## Electron affinity, minimum direct gap and ionisation energy of films with (100) faces

GPAW calculations with HSE06@PBE gave the electron affinity, minimum direct gap and ionisation energy of the 11 films with (100) faces in the table. Geometries come from an earlier relaxation with PBE.

| crystal | crystal structure | film | electron affinity (eV) | minimum direct gap (eV) | ionisation energy (eV) |
|---|---|---|---|---|---|
| Si5Ge(100) | I-4m2 | 7.8 Å, H-capped | 3.18 | 1.9 | 5.083 |
| Ga2AsP(100) | Pmn2_1 | 7.9 Å | 3.53 | 2.4 | 5.735 |
| Ga4SbAsP2(100) | – | 8 Å, Sb at the surface | 3.52 | 2.3 | 5.519 |
| Ga4InP5(100) | Imm2 | 4.0 Å | 3.44 | 2.6 | 6.040 |
| Ag3BrCl2(100) | Immm | 8.0 Å | 4.34 | 2.6 | 6.900 |
| SiO2(100) | rutile | 6.4 Å | 3.60 | 6.5 | 10.093 |
| RbAlO2(100) | Pna2_1 | 8.5 Å | 0.66 | 3.7 | 4.402 |
| Al2InP3(100) | Cmc2_1 | 6.0 Å | 4.24 | 2.4 | 6.271 |
| Zr2SiSnO8(100) | I-4m2 | 6.8 Å | 4.42 | 4.1 | 8.486 |
| Pb2SeS(100) | Pmmn | 8.6 Å | 3.27 | 1.9 | 5.134 |
| KLi2PS4(100) | I-42m | 16.3 Å | 3.06 | 3.5 | 6.540 |

The electron affinity ranges from 0.66 eV for RbAlO2(100) to 4.42 eV for Zr2SiSnO8(100). A larger electron affinity generally goes with a higher ionisation energy here, though not in every case.

The tendency fails for Ga4SbAsP2(100) compared with KLi2PS4(100). Its electron affinity is larger (3.52 eV against 3.06 eV), but its ionisation energy is lower (5.519 eV against 6.540 eV). Ga2AsP(100) and SiO2(100) have nearly the same electron affinity (3.53 eV and 3.60 eV) but clearly different ionisation energies (5.735 eV and 10.093 eV).